**Calculated band gap and mean nearest-neighbour distance of crystals that contain oxygen**

This table covers 8 crystals that contain oxygen. Their band gap and mean nearest-neighbour distance were calculated with vdW-DF3-opt1 using Quantum ESPRESSO 7.5. The mean atomic mass is not a calculated result. It follows from the chemical formula.

```
crystal            band gap (eV)  mean nearest-neighbour distance (Å)  mean atomic mass (u)
SiO2 (Pa-3)                  4.3                               1.8259                  20.0
Cu2O (Pn-3m)                 0.6                               1.8342                  47.7
Cu4SeO (P-43m)               1.2                               1.8978                  58.2
PdRuO2 (R-3m)                0.0                               2.0238                  59.9
ScGaIn2O6 (P-6m2)            1.8                               2.0344                  44.0
Cu8Se3O (F-43m)              1.2                               2.0666                  63.4
Ag3SbO4 (P-43n)              0.0                               2.0821                  63.7
SrPbO2 (P4mm)                1.4                               2.3692                  81.7
```

The mean nearest-neighbour distance ranges from 1.8259 Å for SiO2 to 2.3692 Å for SrPbO2. In most cases, a crystal whose mean atomic mass is higher also has a larger mean nearest-neighbour distance. Compared with ScGaIn2O6, Cu4SeO has a higher mean atomic mass, 58.2 u against 44.0 u. Even so, its mean nearest-neighbour distance of 1.8978 Å is smaller than that of ScGaIn2O6, 2.0344 Å.